We calculated the density of states near the Fermi level and volume per atom of 15 crystals with the cubic perovskite structure using r2SCAN as implemented in GPAW, and the results are collected in the following table.

\begin{tabular}{lrr}
\hline
crystal & DOS within 0.2 eV of the Fermi level (states/eV per atom) & volume per atom (Å³) \\
\hline
CsCdH3 & 0.054 & 15.854 \\
LaAgO3 & 0.168 & 13.423 \\
CsInCl3 & 0.170 & 31.486 \\
BaPbO3 & 0.195 & 15.804 \\
LaCuO3 & 0.219 & 11.417 \\
BaTaO3 & 0.239 & 13.770 \\
BaNbO3 & 0.251 & 13.779 \\
KPdF3 & 0.263 & 15.455 \\
KNbS3 & 0.383 & 22.882 \\
SrSnS3 & 0.396 & 25.057 \\
LaTiO3 & 0.410 & 12.234 \\
KNbSe3 & 0.451 & 26.457 \\
SrGeS3 & 0.462 & 21.926 \\
TiBiO3 & 0.473 & 12.275 \\
SrSnSe3 & 0.479 & 29.366 \\
\hline
\end{tabular}

No systematic connection between the volume per atom and the density of states near the Fermi level is apparent in these data. The 7 crystals that contain oxygen have a mean volume per atom of 13.243 Å³, while the remaining ones average 23.560 Å³.